Results for crystals that contain niobium: densities of states near the Fermi level

Calculations with PW91, carried out in FLEUR, gave the densities of states near the Fermi level of 14 crystals that contain niobium shown in the table. Before the properties were calculated, each structure had been relaxed at the PBEsol level. The mean atomic mass was not calculated but followed directly from the formula of each crystal.

| crystal | DOS within 0.2 eV of the Fermi level (states/eV per atom) | mean atomic mass (u) |
|---|---|---|
| NbCo6W (P-6m2) | 0.963 | 79 |
| TaNbMo6 (P4/mmm) | 0.766 | 106 |
| TaNb2WC4 (Pmm2) | 0.627 | 75 |
| HfNbC2 (P4/mmm) | 0.298 | 74 |
| ZrTaNb2N4 (Pmm2) | 0.340 | 64 |
| HfNbGe2 (P4/mmm) | 0.604 | 104 |
| Sr2TiNbO6 (I4/m) | 0.213 | 41 |
| TaNbCN (P3m1) | 0.602 | 75 |
| NbB2 (P6/mmm) | 0.341 | 38 |
| NbMnAs2 (P-3m1) | 0.613 | 74 |
| Zr2TiNbN4 (P4/mmm) | 0.408 | 47 |
| HfNbWC3 (P3m1) | 0.348 | 82 |
| HfNbSi2 (P4/mmm) | 0.614 | 82 |
| Nb2N (P-31m) | 0.389 | 67 |

The highest density of states near the Fermi level in the set belonged to NbCo6W, at 0.963 states/eV per atom, while Sr2TiNbO6 had the lowest density of states near the Fermi level, at 0.213 states/eV per atom. On the whole, the density of states near the Fermi level and the mean atomic mass rose together: crystals whose density of states near the Fermi level was higher mostly also had a higher mean atomic mass. Compared with HfNbWC3, NbMnAs2 had a higher density of states near the Fermi level (0.613 states/eV per atom against 0.348 states/eV per atom) but a lower mean atomic mass (74 u against 82 u), contrary to the trend.